Calculated distance to the site's neighbours and density of states near the Fermi level of point defects in crystals that contain phosphorus

Below are distance to the site's neighbours and density of states near the Fermi level of 8 point defects in crystals that contain phosphorus, all computed with PBE using GPAW.

<table>
<tr><th>crystal</th><th>crystal structure</th><th>defect</th><th>mean distance to neighbours (Å)</th><th>DOS within 0.4 eV of the Fermi level (states/eV per atom)</th></tr>
<tr><td>Mn2P</td><td>P-62m</td><td>16.7% As</td><td>2.4148</td><td>0.9</td></tr>
<tr><td>Na2Re2AsP</td><td>P4mm</td><td>Se-doped, +3% biaxial strain in the (001) plane, cell of 24 atoms</td><td>2.5488</td><td>0.5</td></tr>
<tr><td>CuSi2P3</td><td>P3m1</td><td>As-doped, cell of 24 atoms</td><td>2.4317</td><td>0.4</td></tr>
<tr><td>Nb4AsP3</td><td>C2</td><td>6.25% Hf</td><td>2.6149</td><td>0.3</td></tr>
<tr><td>BaAl2P2</td><td>P6_3/mmc</td><td>25% Ge</td><td>2.5015</td><td>0.3</td></tr>
<tr><td>Sc2PBr3</td><td>P4/mmm</td><td>Te-doped, cell of 24 atoms</td><td>2.9707</td><td>0.3</td></tr>
<tr><td>TaPC2</td><td>–</td><td>Mg-doped, sheet, cell of 32 atoms</td><td>2.1472</td><td>0.3</td></tr>
<tr><td>LiCu2P2</td><td>I4/mmm</td><td>25% S</td><td>2.4252</td><td>0.2</td></tr>
</table>

Of all entries, Te-doped Sc2PBr3 has the largest distance to the site's neighbours, at 2.9707 Å, and Mg-doped TaPC2 the smallest, at 2.1472 Å. No clear link between the distance to the site's neighbours and the density of states near the Fermi level appears here.